8 crystals of four elements. Columns: bulk modulus, band gap and elastic constant C11. Values calculated with r2SCAN, run in VASP 6.6.1. These calculations do not show whether all of these crystals can be made. Some exist only on paper.

| crystal | structure | bulk modulus (GPa) | band gap (eV) | C11 (GPa) |
|---|---|---|---|---|
| KLaHf2O6 | P4/mmm | 183 | 4.1 | 349.95 |
| InSiCN | P3m1 | 176 | 1.9 | 322.52 |
| TiInFeCo | F-43m | 187 | 0.0 | 316.87 |
| Al3AsPN | P3m1 | 100 | 0.0 | 152.84 |
| Be4CdSe3S2 | I-4m2 | 79 | 2.6 | 147.40 |
| Be2SiSnAs4 | I-4 | 75 | 1.0 | 128.01 |
| MgCdHgSe3 | P3m1 | 50 | 0.6 | 76.82 |
| CsGeI2Cl | P4/mmm | 23 | 0.6 | 50.14 |

Where the elastic constant C11 is higher, the bulk modulus is mostly higher too. KLaHf2O6 and TiInFeCo go against the trend. Elastic constant C11: 349.95 GPa and 316.87 GPa. Bulk modulus: 183 GPa and 187 GPa, so the bulk modulus of KLaHf2O6 is lower.